I calculated the volume per atom and formation energy of 8 crystals that contain zirconium with optB88-vdW in CP2K 2026.2, and the table below lists the results. The mean atomic mass is determined by the formula and is not a computed result.

```
crystal     structure  mean atomic mass (u)  volume per atom (Å³)  formation energy (eV/atom)
ZrHfN2          P-6m2                    74                 11.84                       -2.05
Zr3HfN4          Cmmm                    64                 11.97                       -2.08
Zr2HfCN2         P3m1                    67                 12.36                       -1.74
Zr3CN2           C2/m                    52                 12.42                       -1.76
Zr5Se4           I4/m                    86                 22.43                       -1.18
ZrPbS3            R3m                    79                 25.49                       -1.27
ZrTeSe         P6_3mc                    99                 29.17                       -1.11
ZrHfTi2Te8       P2/m                   116                 30.00                       -0.91
```

Of all entries, ZrHfTi2Te8 comes out with the highest formation energy (-0.91 eV/atom), while Zr3HfN4 has the lowest (-2.08 eV/atom). As a rule, a higher formation energy goes with a larger volume per atom in this table. ZrHfN2 does not fit this: its formation energy is higher than that of Zr3HfN4 (-2.05 eV/atom against -2.08 eV/atom), yet its volume per atom is smaller (11.84 Å³ against 11.97 Å³).